Below are 7 films with (11-20) faces with their minimum direct gap and electron affinity. Each value was computed in VASP at the HSEsol level. Before these calculations, the geometries were relaxed with PBEsol.

```
crystal,crystal structure,film,minimum direct gap (eV),electron affinity (eV)
GaInSb2(11-20),P3m1,6.7 Å,1.483,4.4
CdHgTeSe(11-20),R3m,6.7 Å,1.810,3.9
GaCuO2(11-20),P6_3/mmc,7.4 Å,2.127,3.6
Pb2TeS(11-20),R-3m,8.7 Å,1.660,3.5
TiSiC2(11-20),P3m1,8.1 Å,1.890,3.0
MgZn2S3(11-20),R3m,3.8 Å,4.362,2.8
YCuSO(11-20),R3m,9.5 Å,2.743,2.2
```

In most cases, where the electron affinity is larger, the minimum direct gap is smaller. Not all pairs follow the trend. CdHgTeSe(11-20) has a larger electron affinity than Pb2TeS(11-20) (3.9 eV vs. 3.5 eV). Its minimum direct gap is larger, though: 1.810 eV vs. 1.660 eV. Top of the range in minimum direct gap: MgZn2S3(11-20), 4.362 eV. Bottom: GaInSb2(11-20), 1.483 eV. The 3 crystals that contain sulfur have a mean minimum direct gap of 2.922 eV. The rest average 1.827 eV.